**Calculated formation energy and minimum direct gap for crystals of space group Pm**

I ran 9 crystals of space group Pm through CP2K at the PBEsol level. The table gives their formation energy and minimum direct gap.

```
crystal      formation energy (eV/atom)  minimum direct gap (eV)
Sn2CN4                             0.71                     0.27
Zn2Pb6Se5S3                       -0.53                     0.40
Al6SbAsP4                         -0.42                     0.50
Ta3SbO10                          -2.36                     2.13
HfSn3O8                           -1.97                     2.19
Ba2SrTi3O9                        -3.23                     2.31
ZrGe2SnO6                         -1.82                     2.78
Ca2ZrSnO6                         -2.67                     2.98
HfTi3O8                           -3.17                     3.14
```

The largest minimum direct gap in the table belongs to HfTi3O8 (3.14 eV). The smallest belongs to Sn2CN4 (0.27 eV). Formation energy and minimum direct gap tend to go opposite ways. Where the formation energy is higher, the minimum direct gap is usually smaller. Ta3SbO10 and ZrGe2SnO6 are a counterexample. With -1.82 eV/atom against -2.36 eV/atom, ZrGe2SnO6 has the higher formation energy. But its minimum direct gap is larger: 2.78 eV, against 2.13 eV for Ta3SbO10.